## Outward shift of the neighbours and maximum shift of a host atom of point defects in crystals that contain antimony

Calculations with PBE, run in the unnamed plane-wave code, provide the outward shift of the neighbours and maximum shift of a host atom of the 9 point defects in crystals that contain antimony listed below.

```
crystal       crystal structure                                                defect  mean outward shift of neighbours (Å)  max. shift of a host atom (Å)
GaSb                zinc blende                   Sb-on-Ga antisite, cell of 32 atoms                                 0.230                           0.23
YPtSb              half-Heusler                          Pt vacancy, cell of 47 atoms                                −0.072                           0.17
InSb                       Cmcm           Sb vacancy (next to 6 In), cell of 23 atoms                                −0.068                           1.14
In6SbAs5                     Pm            In vacancy (site 5 of 6), cell of 23 atoms                                −0.227                           0.30
Al3SbAs2                  I-4m2                          As vacancy, cell of 53 atoms                                −0.186                           0.32
Ru2SbP                   Pmn2_1    Sb-on-Ru antisite (11-fold site), cell of 32 atoms                                 0.120                           0.50
Ga2SbAs                     R3m                   As-on-Sb antisite, cell of 28 atoms                                −0.134                           0.14
Ga4In3Sb4As3                R3m    In-on-As antisite (next to 4 Ga), cell of 42 atoms                                 0.106                           0.16
La4BiSb3                  Pm-3m  La vacancy (next to 2 Bi and 4 Sb), cell of 31 atoms                                 0.017                           0.06
```

At the upper end of the range of maximum shifts of a host atom stands the Sb vacancy in InSb with 1.14 Å, and at the lower end the La vacancy in La4BiSb3 with 0.06 Å. No clear relation between the outward shift of the neighbours and the maximum shift of a host atom appears in this table.